Listed below are 16 crystals that contain sulfur together with their longitudinal speed of sound and density. Each value is the result of a PET-OMat-S calculation performed in UPET.

```
crystal	longitudinal speed of sound (km/s)	density (g/cm³)
MnS (rock salt)	5.253	4.698
CdAg2SnTe3S (Cc)	3.131	5.553
Pb2Se3S (R-3m)	2.554	6.476
Ba4Sn3PbS8 (P1)	2.875	4.536
ZnIn2S4 (Aem2)	3.786	4.024
Pt2WSnS8 (C2/m)	3.522	5.908
Ga2AgAsS2 (I-4m2)	4.474	4.681
ScMnS2 (P4/mmm)	6.094	3.922
Sc2MnS3 (Immm)	6.438	3.809
VCu3Se3S (R3m)	3.655	4.913
Cd4Hg2Se5S (P3m1)	3.294	5.978
SnPbSeS (R3m)	2.946	6.596
Cd2TeS (P-4m2)	3.493	5.151
CdCuS2 (P-4m2)	4.242	4.621
Cd3HgTeSeS2 (Amm2)	3.306	5.643
ZrPt2SnS8 (C2/m)	3.625	5.320
```

The density ranges from 3.809 g/cm³ for Sc2MnS3 to 6.596 g/cm³ for SnPbSeS. Crystals with a higher density tend to have a lower longitudinal speed of sound, although the relation is not strict. One departure from the trend concerns Pt2WSnS8 and Ba4Sn3PbS8. With a density of 5.908 g/cm³, Pt2WSnS8 lies above Ba4Sn3PbS8 at 4.536 g/cm³, but its longitudinal speed of sound, 3.522 km/s, is higher than that of Ba4Sn3PbS8, 2.875 km/s. For the 3 crystals that contain manganese, the density averages 4.143 g/cm³. The corresponding figure for the other crystals is 5.338 g/cm³.